# Crystals of space group R-3 that contain oxygen, Young's modulus, transverse speed of sound and elastic constant C13 from calculation

The table lists the Young's modulus, transverse speed of sound and elastic constant C13 of 7 crystals of space group R-3 that contain oxygen, calculated with MACE-MPA-0 in MACE.

| crystal | Young's modulus (GPa) | transverse speed of sound (km/s) | C13 (GPa) |
|---|---|---|---|
| RbSn2As3O12 | 85.8 | 2.848 | 35.8 |
| La2SnPbO6 | 98.6 | 2.332 | 40.0 |
| Y2SnPbO6 | 116.8 | 2.668 | 51.9 |
| Sc2SnPbO6 | 144.2 | 3.078 | 65.8 |
| ZrNiO3 | 179.4 | 3.520 | 89.2 |
| Sc3InO6 | 196.9 | 4.031 | 105.1 |
| La2MgSiO6 | 225.1 | 3.750 | 96.7 |

The Young's modulus of La2MgSiO6, 225.1 GPa, is the maximum of the set. The minimum, 85.8 GPa, belongs to RbSn2As3O12. The data show a general trend of Young's modulus rising with elastic constant C13. Compared with La2MgSiO6, Sc3InO6 has a higher elastic constant C13 (105.1 GPa against 96.7 GPa), while its Young's modulus is lower (196.9 GPa against 225.1 GPa). Along the series Sc2SnPbO6 144.2 GPa, Y2SnPbO6 116.8 GPa, La2SnPbO6 98.6 GPa, the Young's modulus decreases at each step down the group. The Young's modulus averages 111.3 GPa over the 4 entries that contain tin and 200.5 GPa over all other entries.